The minimum optical phonon frequency, volume per atom, transverse speed of sound and elastic constant C44 of 20 crystals that contain nickel are given below. These values come from calculations with PET-OMat-S in UPET.

```
crystal        structure  min. optical phonon at Γ (cm⁻¹)  volume per atom (Å³)  transverse speed of sound (km/s)  C44 (GPa)
SrLaNi2S6          Fm-3m                           -126.7                  19.0                               1.6        5.2
NiAg3              P-6m2                             50.0                  16.0                               1.8       28.0
Ni2PCl             P-4m2                            111.7                  15.7                               2.2       17.8
NiIr2Si6          I4/mmm                             91.2                  14.8                               2.2       45.8
NiSiGe      half-Heusler                            216.4                  14.5                               2.2       28.3
NiCu2Pt           P4/mmm                            131.8                  12.6                               2.2       92.6
Ni2Ir3Si10        I4/mmm                             57.6                  14.7                               2.3       46.8
TaMnAlNi           F-43m                            189.6                  13.4                               2.6      104.8
NiPtRu2             P3m1                             71.8                  13.6                               2.7       69.9
Ni2IrRuSi8        P4/mmm                            109.5                  14.4                               2.7       54.0
HfFeCo3Ni3          P4mm                            117.3                  12.0                               2.8      114.4
Co6NiAg            P-6m2                             97.4                  11.7                               2.8       68.2
Co5Ni4Ag            P3m1                             38.5                  11.6                               2.8       55.0
TaAlCoNi            P4mm                            134.4                  13.0                               2.8      114.8
NbAlNiCu            P4mm                            149.1                  13.6                               3.0      113.9
Al3GaFeNi3          P4mm                            107.9                  12.0                               3.2      112.5
CoNiRu2             R-3m                             95.9                  12.4                               3.4      118.4
TiNiSi4             R-3m                            158.5                  14.8                               4.0       88.8
YAl8Ni4           I4/mmm                             94.8                  14.4                               4.1       66.0
Ti2NiSi6          I4/mmm                            133.0                  15.3                               4.7      104.8
```

The elastic constant C44 and the transverse speed of sound go roughly hand in hand here. A higher elastic constant C44 generally comes with a higher transverse speed of sound. An exception to the trend: HfFeCo3Ni3 has a higher elastic constant C44 than YAl8Ni4 (114.4 GPa against 66.0 GPa), but a lower transverse speed of sound (2.8 km/s against 4.1 km/s). Of all the crystals, Ti2NiSi6 has the highest transverse speed of sound, with 4.7 km/s. At the other end stands SrLaNi2S6, with 1.6 km/s. Look at the signs of the phonon frequencies in the table. A negative value marks an imaginary frequency. Such a frequency tells us that this form of the structure is not stable.